# Calculated maximum atomic spin moments for crystals of space group Ima2

Below you'll find maximum atomic spin moments of 10 crystals of space group Ima2, as calculated with r2SCAN in VASP. The crystal structures had been relaxed with PBE+U before these calculations. Unlike the other columns, the mean atomic mass follows from the formula alone.

| crystal | max. spin moment of an atom (μB) | mean atomic mass (u) |
|---|---|---|
| Nb2MnCdO7 | 4.6 | 42.3 |
| Zr2Mn2O7 | 4.6 | 36.8 |
| Sr2LuFeO5 | 3.9 | 54.0 |
| Sr2MnAlO5 | 3.7 | 37.5 |
| Na2ZnCoF7 | 3.2 | 27.6 |
| Li2MgCrF7 | 2.9 | 20.3 |
| Sr2AlCoO5 | 2.9 | 37.9 |
| Li2ZnNiF7 | 2.2 | 24.6 |
| Sr2AlNiO5 | 1.2 | 37.9 |
| NbVCd2O7 | 0.0 | 43.7 |

Sr2MnAlO5 and Sr2AlNiO5 have nearly the same mean atomic mass (37.5 u and 37.9 u), yet their maximum atomic spin moment differs clearly, 3.7 μB against 1.2 μB. There's no obvious connection between mean atomic mass and maximum atomic spin moment in these numbers. Mean maximum atomic spin moment: 4.3 μB for the 3 crystals that contain manganese, 2.3 μB for all the others.